Comparison of point defects in crystals that contain carbon by density of states near the Fermi level and maximum shift of a host atom

For 11 point defects in crystals that contain carbon, the table gives the density of states near the Fermi level and maximum shift of a host atom. These are calculated values, obtained with PBEsol in GPAW 26.7.0.

| crystal | crystal structure | defect | DOS within 0.4 eV of the Fermi level (states/eV per atom) | max. shift of a host atom (Å) |
|---|---|---|---|---|
| SiGeC | P3m1 | Si-on-C antisite (next to 1 Ge and 3 Si), cell of 24 atoms | 0.19 | 0.26 |
| Si2GeC | P1 | C-on-Si antisite (site 4 of 6), cell of 36 atoms | 0.08 | 0.43 |
| ZrTa2C3 | P-3m1 | C vacancy (next to 3 Ta and 3 Zr), cell of 23 atoms | 0.31 | 0.07 |
| TiTaC | P3m1 | C vacancy, cell of 26 atoms | 0.74 | 0.10 |
| SiC | I4/mmm | Si-on-C antisite, +2% biaxial strain in the (001) plane, cell of 32 atoms | 0.15 | 0.18 |
| Si3Ge2C | P3m1 | Si vacancy (next to 4 Ge), cell of 23 atoms | 0.23 | 0.41 |
| ScTaC2 | P6_3/mmc | C vacancy, cell of 31 atoms | 0.26 | 0.16 |
| Ga13C2 | R-3m | H interstitial, cell of 31 atoms | 0.21 | 1.28 |
| Hf4BC3 | Pm-3m | Hf interstitial, cell of 33 atoms | 0.18 | 0.55 |
| TaNbC | P3m1 | Ta vacancy, cell of 26 atoms | 0.47 | 0.08 |
| Ge3C | R3m | Ge vacancy (next to 1 C), cell of 27 atoms | 0.16 | 0.53 |

Of all entries, the C vacancy in TiTaC has the highest density of states near the Fermi level (0.74 states/eV per atom) and the C-on-Si antisite in Si2GeC has the lowest density of states near the Fermi level (0.08 states/eV per atom). Crystals with a larger maximum shift of a host atom tend to have a lower density of states near the Fermi level, though the trend has exceptions. The H interstitial in Ga13C2 runs against this trend. Its maximum shift of a host atom is larger than that of the Si-on-C antisite in SiC (1.28 Å against 0.18 Å), yet its density of states near the Fermi level is higher (0.21 states/eV per atom against 0.15 states/eV per atom). A mean density of states near the Fermi level of 0.45 states/eV per atom is found for the 4 crystals that contain tantalum, against 0.17 states/eV per atom for the remaining ones.